Table of mean nearest-neighbour distance and density of states near the Fermi level for crystals of space group I-4m2

We calculated the mean nearest-neighbour distance and density of states near the Fermi level of 13 crystals of space group I-4m2 with PBE in Quantum ESPRESSO. The results are collected in the table below.

| crystal | mean nearest-neighbour distance (Å) | DOS within 0.2 eV of the Fermi level (states/eV per atom) |
|---|---|---|
| TiVO4 | 1.928 | 0.55 |
| NbAl2Ni | 2.690 | 0.87 |
| TiMoC | 2.047 | 0.59 |
| ZrNiMoSi2 | 2.486 | 0.75 |
| BaMgTa2N4 | 2.151 | 0.34 |
| YCoCuP2 | 2.429 | 0.34 |
| Sr2GaCdBi4 | 3.271 | 0.30 |
| HfFePdSi2 | 2.446 | 0.52 |
| AlCu2IN2 | 2.157 | 0.25 |
| TiMoN | 2.083 | 0.56 |
| In3SbN2 | 2.332 | 0.34 |
| TaSi | 2.540 | 0.53 |
| TiAl2Ag | 2.779 | 0.78 |

The density of states near the Fermi level does not follow the mean nearest-neighbour distance in any clear way for these crystals. The mean nearest-neighbour distance is largest for Sr2GaCdBi4, at 3.271 Å, and smallest for TiVO4, at 1.928 Å.